## The ionisation energy, minimum direct gap and electron affinity of films with (110) faces

With PBE in SIESTA, the ionisation energy, minimum direct gap and electron affinity were calculated for 10 films with (110) faces, and the table collects the results. All structures used here had previously been relaxed with r2SCAN.

| crystal | crystal structure | film | ionisation energy (eV) | minimum direct gap (eV) | electron affinity (eV) |
|---|---|---|---|---|---|
| ZrCoSb(110) | half-Heusler | 4.3 Å | 3.6 | 0.438 | 3.44 |
| YN(110) | rock salt | 10.3 Å | 2.5 | 0.606 | 1.91 |
| Sc4InN5(110) | I4/mmm | 9.1 Å | 3.6 | 0.864 | 2.75 |
| GaSb(110) | zinc blende | 8.8 Å | 4.4 | 1.076 | 3.77 |
| Cs2PtBr6(110) | Fm-3m | 11.7 Å | 6.1 | 1.214 | 4.92 |
| AlAs(110) | zinc blende | 14.1 Å | 5.2 | 1.407 | 4.30 |
| GeO2(110) | rutile | 12.5 Å | 7.7 | 1.546 | 6.18 |
| Al2AsP(110) | Pmn2_1 | 13.6 Å | 5.3 | 1.783 | 3.67 |
| Ba2YNbO6(110) | Fm-3m | 6.0 Å | 4.7 | 2.664 | 2.08 |
| MgO(110) | zinc blende | 11.4 Å | 5.2 | 3.161 | 2.27 |

No crystal in the table exceeds the ionisation energy of GeO2(110) (7.7 eV), and none falls below that of YN(110) (2.5 eV). As a tendency, crystals whose electron affinity is larger also have a higher ionisation energy. The tendency does not hold for ZrCoSb(110) and Ba2YNbO6(110): the electron affinity of ZrCoSb(110) is larger (3.44 eV against 2.08 eV), but its ionisation energy, 3.6 eV, is lower than that of Ba2YNbO6(110), 4.7 eV. The comparison of GaSb(110) with MgO(110) runs counter to the tendency as well: a larger electron affinity, 3.77 eV as opposed to 2.27 eV, goes with an ionisation energy that is lower, 4.4 eV as opposed to 5.2 eV. The mean ionisation energy is 5.9 eV for the 3 crystals that contain oxygen and 4.4 eV for all others.